### The distance to the site's neighbours and change in volume per atom of point defects in crystals that contain indium

For 18 point defects in crystals that contain indium, the distance to the site's neighbours and change in volume per atom were computed with PET-OMat-S in UPET 0.3.1, and the results appear in the table.

| crystal | crystal structure | defect | mean distance to neighbours (Å) | change in volume (%) |
|---|---|---|---|---|
| Sc4InN5 | R-3m | 25% Ca | 2.460 | 5.4 |
| In2Pt | antifluorite | Sn-doped, cell of 24 atoms | 3.024 | 3.7 |
| In4PN3 | Pmm2 | 25% Hg | 2.358 | 2.9 |
| Al5InN6 | P3m1 | 16.7% C | 2.010 | 2.8 |
| AlIn3PN3 | P3m1 | Pb-doped, cell of 32 atoms | 2.317 | 1.7 |
| AlGa2In3N6 | Cm | 16.7% C | 2.093 | 1.6 |
| Cs2InAgBr6 | I4/mmm | I-doped, cell of 30 atoms | 2.908 | 1.5 |
| InB2N3 | Cmc2_1 | Be-doped, cell of 48 atoms | 1.776 | 1.1 |
| Ga3InSb2As2 | P3m1 | 12.5% Sn, +1.6% biaxial strain in the (0001) plane | 2.663 | 0.7 |
| Ga2InBAs4 | Pm | Ge-doped, cell of 32 atoms | 2.582 | 0.6 |
| AlInS3 | R-3 | Ga-doped, cell of 30 atoms | 2.482 | 0.5 |
| Ga2InP3 | P3m1 | Ge-doped, cell of 24 atoms | 2.419 | 0.4 |
| GaInO3 | R32 | Mo-doped, cell of 40 atoms | 2.168 | -0.2 |
| Nb4InC3 | P6_3/mmc | 16.7% Zn | 3.103 | -0.6 |
| CuInS2 | P6_3/mmc | Zn-doped, cell of 32 atoms | 2.570 | -1.5 |
| Al2Ga2InSb5 | R3m | Ge-doped, cell of 30 atoms | 2.586 | -1.5 |
| AlInSbP | R3m | 14.3% Be | 2.377 | -2.1 |
| GaInAsP | R3m | C-doped, cell of 28 atoms | 2.170 | -3.3 |

Among these crystals, Sc4InN5 with 25% Ca had the largest change in volume per atom, at 5.4 %, and C-doped GaInAsP the smallest, at -3.3 %. The distances to the site's neighbours did not follow the changes in volume per atom in any evident way.